# Crystals that contain lithium: calculated band gaps

The following table reports calculated band gaps for 8 crystals that contain lithium, obtained with PBE in CP2K 2026.2. The geometries underlying these results were relaxed with PBEsol in a preceding step. Unlike the other columns, the mean atomic mass does not result from the calculations and is obtained from the formula alone. Band gaps calculated with PBE are usually smaller than measured ones.

```
crystal           mean atomic mass (u)  band gap (eV)
Li2AuSn (F-43m)                  82.39          0.000
Li2TaNbS6 (R-3)                  48.01          0.000
LiTaO3 (R3c)                     47.18          3.815
LiCrO2 (R-3m)                    22.73          1.425
LiZn (CsCl type)                 36.16          0.000
LiCdPt6 (P4/mmm)                161.23          0.000
LiAlO2 (R-3m)                    16.48          6.407
Li4TeSeO8 (Amm2)                 25.88          2.716
```

In general, the mean atomic mass decreases as the band gap increases, so that a larger band gap mostly goes with a lower mean atomic mass. For LiTaO3 and LiCrO2 the trend is reversed: LiTaO3 has the larger band gap of the two (3.815 eV against 1.425 eV), while its mean atomic mass is higher (47.18 u against 22.73 u). A mean band gap of 3.591 eV is found for the 4 crystals that contain oxygen, and one of 0.000 eV for all others.